Table of distance to the site's neighbours, substitution energy and change in volume per atom for point defects in crystals that contain lanthanum

This table gives calculated values of the distance to the site's neighbours, substitution energy and change in volume per atom for 14 point defects in crystals that contain lanthanum. The calculations were carried out with PET-MAD-S 1.6 in UPET.

| crystal | crystal structure | defect | mean distance to neighbours (Å) | substitution energy (eV) | change in volume (%) |
|---|---|---|---|---|---|
| LaCu2Ge2 | I4/mmm | Zn-doped, cell of 25 atoms | 2.471 | 0.666 | −0.117 |
| LaAu | Cmcm | Li-doped, −0.5% biaxial strain in the (001) plane, cell of 24 atoms | 3.166 | 1.689 | 0.103 |
| LaAl2Ge2 | P-3m1 | Zn-doped, cell of 30 atoms | 2.587 | −0.093 | 0.162 |
| LaAs | rock salt | Zr-doped, cell of 54 atoms | 2.880 | 1.363 | −1.158 |
| LaP | rock salt | Ba-doped, cell of 32 atoms | 3.149 | 1.621 | 1.371 |
| La2Bi | I4/mmm | Ta-doped, cell of 30 atoms | 3.229 | 4.504 | −3.055 |
| La2TiMoN4 | P-6m2 | C-doped, cell of 32 atoms | 2.368 | 2.511 | 0.582 |
| LaSbTe | Cmme | Pb-doped, +0.8% biaxial strain in the (110) plane, cell of 24 atoms | 3.358 | 0.574 | 0.307 |
| La4BiSb | I4mm | As-doped, cell of 30 atoms | 3.298 | −0.243 | −1.210 |
| LaAg2 | Imma | Cd-doped, cell of 24 atoms | 3.177 | −0.185 | 0.502 |
| LaBC | I4mm | Lu-doped, cell of 24 atoms | 2.719 | 0.199 | −2.830 |
| LaVGe3 | P6_3/mmc | Ba-doped, cell of 30 atoms | 3.223 | 1.226 | 1.038 |
| LaInCu2 | Heusler | Pt-doped, cell of 32 atoms | 2.981 | −1.105 | 0.478 |
| LaPt3Si | P4mm | Ge-doped, cell of 30 atoms | 2.438 | 0.800 | 0.552 |

No clear connection between the change in volume per atom and the distance to the site's neighbours can be seen among these crystals. The values of change in volume per atom span the interval between Ta-doped La2Bi, at −3.055 %, and Ba-doped LaP, at 1.371 %.

Defect energies here refer to neutral defects and to atoms exchanged with the pure elements.